For 9 crystals of space group P3m1 we have calculated the volume per atom, density and formation energy with PBEsol, using VASP, and the results are collected in the following table. The mean atomic mass in the table is not a result of the calculations. It follows directly from the formula.

| crystal | volume per atom (Å³) | density (g/cm³) | mean atomic mass (u) | formation energy (eV/atom) |
|---|---|---|---|---|
| Ag9Au5 | 16.75 | 13.845 | 139.69 | −0.02 |
| In2CoAu | 18.60 | 10.835 | 121.39 | 0.25 |
| Zr4Hf2CN5 | 11.81 | 9.418 | 66.99 | −1.83 |
| Al4Ga2SbAs5 | 23.88 | 4.309 | 61.98 | −0.31 |
| Mg3Sn3SeS5 | 21.20 | 4.363 | 55.69 | −0.89 |
| Be3Cd3TeS5 | 20.43 | 4.417 | 54.35 | −0.60 |
| GaB2SbN2 | 11.68 | 5.714 | 40.19 | 0.26 |
| VSi3C4 | 10.56 | 3.602 | 22.91 | −0.13 |
| ScAl3N4 | 11.36 | 3.325 | 22.74 | −1.51 |

The density spans a range from 3.325 g/cm³ for ScAl3N4 up to 13.845 g/cm³ for Ag9Au5. On the whole, the mean atomic mass is higher where the density is higher. This is a tendency, not a strict law. GaB2SbN2 is an exception: its density is higher than that of Al4Ga2SbAs5 (5.714 g/cm³ against 4.309 g/cm³), yet its mean atomic mass is lower, 40.19 u against 61.98 u. One might expect Al4Ga2SbAs5, with its heavier atoms, to be the denser crystal. It is the less dense one because its volume per atom is 23.88 Å³, against 11.68 Å³ for GaB2SbN2, and density is mean atomic mass divided by this volume.